Included here are 11 zinc-doped crystals that contain oxygen, each with its maximum gap near the Fermi level and distance to the site's neighbours. The calculations were carried out in the unnamed code at the r2SCAN level.

| crystal | crystal structure | defect | max. gap near the Fermi level (eV) | mean distance to neighbours (Å) |
|---|---|---|---|---|
| LiNbO3 | R3c | Zn-doped, cell of 40 atoms | 3.5 | 2.15 |
| NbInO4 | P2/c | Zn-doped, cell of 24 atoms | 3.7 | 2.12 |
| Sc2AlGaO6 | R3 | Zn-doped, cell of 40 atoms | 4.5 | 2.08 |
| AlGa3O6 | R3 | Zn-doped, cell of 40 atoms | 3.9 | 2.06 |
| LuAlGa2O6 | R3 | Zn-doped, cell of 40 atoms | 3.7 | 2.05 |
| Li2AlGaO4 | C222_1 | Zn-doped, cell of 32 atoms | 4.1 | 2.03 |
| LaAlO3 | Imma | Zn-doped, cell of 40 atoms | 4.1 | 2.01 |
| Cu2O | Pn-3m | Zn-doped, cell of 48 atoms | 0.6 | 1.92 |
| GaInCu2O4 | P-3m1 | Zn-doped, cell of 32 atoms | 0.4 | 1.91 |
| Al2O3 | C2/m | Zn-doped, cell of 40 atoms | 5.2 | 1.90 |
| BaAl2O4 | P6_322 | Zn-doped, cell of 42 atoms | 4.2 | 1.90 |

Across the set, maximum gap near the Fermi level ranges from 0.4 eV for Zn-doped GaInCu2O4 to 5.2 eV for Zn-doped Al2O3. The distance to the site's neighbours of a crystal here gives little indication of its maximum gap near the Fermi level. Splitting the table, the 7 crystals that contain aluminium average 4.2 eV in maximum gap near the Fermi level, and the remainder 2.0 eV.